The following table gives calculated Fermi velocity and density of states near the Fermi level for 6 crystals that contain lutetium. The calculations used LDA as implemented in FLEUR. A relaxation with r2SCAN preceded these calculations and supplied the crystal structures. The mean atomic mass is determined by the formula and is independent of the calculations.

```json
[
  {"crystal": "LuAu", "structure": "CsCl type", "mean Fermi velocity (×10⁵ m/s)": 7.065, "DOS within 0.2 eV of the Fermi level (states/eV per atom)": 0.487, "mean atomic mass (u)": 186.0},
  {"crystal": "LaLuBiSb", "structure": "R3m", "mean Fermi velocity (×10⁵ m/s)": 5.642, "DOS within 0.2 eV of the Fermi level (states/eV per atom)": 0.162, "mean atomic mass (u)": 161.2},
  {"crystal": "LaLuBiAs", "structure": "R3m", "mean Fermi velocity (×10⁵ m/s)": 5.459, "DOS within 0.2 eV of the Fermi level (states/eV per atom)": 0.178, "mean atomic mass (u)": 149.4},
  {"crystal": "LiLu2Pt", "structure": "Heusler", "mean Fermi velocity (×10⁵ m/s)": 3.130, "DOS within 0.2 eV of the Fermi level (states/eV per atom)": 0.723, "mean atomic mass (u)": 138.0},
  {"crystal": "LuB2", "structure": "P6/mmm", "mean Fermi velocity (×10⁵ m/s)": 6.754, "DOS within 0.2 eV of the Fermi level (states/eV per atom)": 0.298, "mean atomic mass (u)": 65.5},
  {"crystal": "LuH2", "structure": "fluorite", "mean Fermi velocity (×10⁵ m/s)": 7.016, "DOS within 0.2 eV of the Fermi level (states/eV per atom)": 0.198, "mean atomic mass (u)": 59.0}
]
```

Of all entries, the highest Fermi velocity belongs to LuAu (7.065 ×10⁵ m/s) and the lowest Fermi velocity to LiLu2Pt (3.130 ×10⁵ m/s). No consistent trend connects the mean atomic mass with the Fermi velocity in this table.